**Crystals of three elements and their elastic constant C12, elastic constant C13 and formation energy**

For 8 crystals of three elements we ran MACE-MPA-0 calculations in MACE 0.3.16. The table shows the resulting elastic constant C12, elastic constant C13 and formation energy.

| crystal | C12 (GPa) | C13 (GPa) | formation energy (eV/atom) |
|---|---|---|---|
| ZnSe3C (R-3c) | 40 | 26 | 0.23 |
| Cu3Ag3Sn2 (P-6m2) | 62 | 65 | 0.07 |
| NiAgSn (I4/mmm) | 51 | 60 | -0.01 |
| Ge2TeSe (P4/mmm) | 61 | 9 | -0.13 |
| TaSi7C8 (R3m) | 128 | 94 | -0.19 |
| Hf2VRu (P4/mmm) | 83 | 92 | -0.33 |
| GaIn3Pt2 (P-4m2) | 64 | 71 | -0.50 |
| YAlO3 (R3m) | 87 | 39 | -3.34 |

On the whole, a higher formation energy goes with a lower elastic constant C12 in this table. Expect some exceptions. The tendency does not hold for TaSi7C8 and GaIn3Pt2. The formation energy of TaSi7C8 is -0.19 eV/atom and that of GaIn3Pt2 is -0.50 eV/atom, but the elastic constant C12 of TaSi7C8 (128 GPa) is higher than that of GaIn3Pt2 (64 GPa).